Below are the densities of states near the Fermi level of 6 crystals with the rutile structure. The values come from r2SCAN+rVV10 calculations done in VASP 6.6.1, not from measurement. The geometries used here come from an earlier relaxation with PBEsol. The column with the mean atomic mass needs no calculation, since the formula fixes it.

```
crystal  mean atomic mass (u)  DOS within 0.2 eV of the Fermi level (states/eV per atom)
VO2                      27.6                                                       0.44
Ti2N                     36.6                                                       0.45
Zr2N                     65.5                                                       0.44
WO2                      71.9                                                       0.24
OsO2                     74.1                                                       0.38
Hf2N                    123.7                                                       0.39
```

- As a rule, the density of states near the Fermi level tends to be lower where the mean atomic mass is higher.
- An example that does not fit is Hf2N, whose mean atomic mass (123.7 u) is higher than that of WO2 (71.9 u), although its density of states near the Fermi level (0.39 states/eV per atom) is higher than that of WO2 (0.24 states/eV per atom).
- Down one group (Ti2N 0.45 states/eV per atom, Zr2N 0.44 states/eV per atom, Hf2N 0.39 states/eV per atom), the density of states near the Fermi level decreases without exception.
- The 3 crystals that contain oxygen have a mean density of states near the Fermi level of 0.35 states/eV per atom, the others one of 0.43 states/eV per atom.